### Calculated Young's modulus, density and elastic constant C33 of crystals that contain sulfur

For 9 crystals that contain sulfur, the Young's modulus, density and elastic constant C33 listed here were calculated with PBE, using VASP 6.6.1.

| crystal | structure | Young's modulus (GPa) | density (g/cm³) | C33 (GPa) |
|---|---|---|---|---|
| Nb4CS2N | P-3m1 | 186.1 | 6.981 | 314.19 |
| YPbPS | P4/mmm | 103.5 | 6.044 | 154.25 |
| Be2HgS3 | P6_3mc | 96.6 | 4.844 | 186.08 |
| Zn2TeS | R3m | 66.5 | 4.874 | 105.11 |
| Mg2ZnS3 | P3m1 | 60.6 | 2.634 | 106.89 |
| Mg2SeS | P-4m2 | 48.1 | 2.661 | 63.13 |
| CdS | P6_3mc | 47.6 | 4.584 | 88.71 |
| KLiS | P6_3/mmc | 47.3 | 1.859 | 38.99 |
| KTaAg2S4 | I-42m | 19.3 | 4.474 | 27.96 |

Broadly, the density and the Young's modulus move in the same direction: the higher the one, the higher the other, with some exceptions. An exception appears with CdS and Mg2ZnS3. Although CdS has the higher density (4.584 g/cm³ against 2.634 g/cm³), its Young's modulus of 47.6 GPa is lower than the 60.6 GPa of Mg2ZnS3. Between KLiS and Nb4CS2N lies the full spread in density, from 1.859 g/cm³ to 6.981 g/cm³.